### On the formation energy and elastic constant C11 of crystals of space group R3 that contain sulfur

The following table gathers calculated formation energy and elastic constant C11 for 6 crystals of space group R3 that contain sulfur. The calculations were performed in UPET at the PET-OMAD-S level.

```
crystal,formation energy (eV/atom),C11 (GPa)
AlGaIn2S6,-0.679,139.30
Mg2ZrTiS6,-1.425,117.11
Zr3TeSe3S2,-1.349,96.33
Sn3TeSe3S2,-0.322,94.99
Ag6BiPS6,-0.121,56.98
Ag6SbPS6,-0.111,46.60
```

Of the crystals in the table, AlGaIn2S6 has the highest elastic constant C11, at 139.30 GPa, and Ag6SbPS6 the lowest, at 46.60 GPa. In most cases, the crystal with the higher formation energy of a given pair is the one with the lower elastic constant C11. Compare AlGaIn2S6 with Mg2ZrTiS6. With −0.679 eV/atom against −1.425 eV/atom, AlGaIn2S6 has a higher formation energy, yet its elastic constant C11 of 139.30 GPa is higher than the 117.11 GPa of Mg2ZrTiS6.